**Crystals that contain manganese: maximum atomic spin moment and minimum direct gap**

Below are maximum atomic spin moment and minimum direct gap of 7 crystals that contain manganese. None of the values is measured. They were computed in CP2K with LDA. The structures were relaxed beforehand with r2SCAN. Mean atomic mass comes from the chemical formula, not from the calculations.

| crystal | structure | max. spin moment of an atom (μB) | minimum direct gap (eV) | mean atomic mass (u) |
|---|---|---|---|---|
| ZrMnO3 | R3c | 4.6 | 1.998 | 38.83 |
| CsMnI3 | P6_3/mmc | 4.7 | 1.952 | 113.71 |
| MnGeO3 | R-3 | 4.7 | 1.225 | 35.11 |
| TiMnO3 | R3c | 4.6 | 1.158 | 30.16 |
| La2Mn2Se2O3 | I4/mmm | 4.5 | 0.755 | 65.96 |
| LaMnBiO | P4/nmm | 4.2 | 0.628 | 104.71 |
| LaMnSbO | P4/nmm | 4.1 | 0.596 | 82.90 |

The maximum atomic spin moment and the minimum direct gap tend to rise together. Crystals with a larger maximum atomic spin moment mostly have a larger minimum direct gap. MnGeO3 goes against this trend. Its maximum atomic spin moment is larger than that of ZrMnO3, 4.7 μB against 4.6 μB. Yet its minimum direct gap is smaller, 1.225 eV against 1.998 eV. A mean maximum atomic spin moment of 4.3 μB holds for the 3 crystals that contain lanthanum. The remaining ones average 4.7 μB.